The table below lists the mean nearest-neighbour distance and elastic constant C12 of 10 crystals of space group R3m, calculated with SevenNet-l3i5 in SevenNet.

```
crystal      mean nearest-neighbour distance (Å)  C12 (GPa)
Ga2CO                                       1.98      138.9
AlBAs2                                      2.22       45.0
Al5As2P3                                    2.40       57.2
TiCrCoNiSb2                                 2.52       89.2
Cs2HfI3Br3                                  3.04        5.1
GaInFeO4                                    2.02      106.7
Re3MoTe4S4                                  2.50       38.6
CdSnSeS                                     2.85       45.6
Zr2Hf2CN2                                   2.28      147.4
ScAl2Ga2N5                                  1.95      118.4
```

Of the crystals in the table, Zr2Hf2CN2 has the highest elastic constant C12 (147.4 GPa) and Cs2HfI3Br3 the lowest elastic constant C12 (5.1 GPa). If the crystals are compared in pairs, the one with the higher elastic constant C12 usually has the smaller mean nearest-neighbour distance. Compare TiCrCoNiSb2 with AlBAs2: TiCrCoNiSb2 has the higher elastic constant C12 (89.2 GPa against 45.0 GPa) but the larger mean nearest-neighbour distance (2.52 Å against 2.22 Å).

These results do not show whether each crystal can be made, and a number of them are purely hypothetical.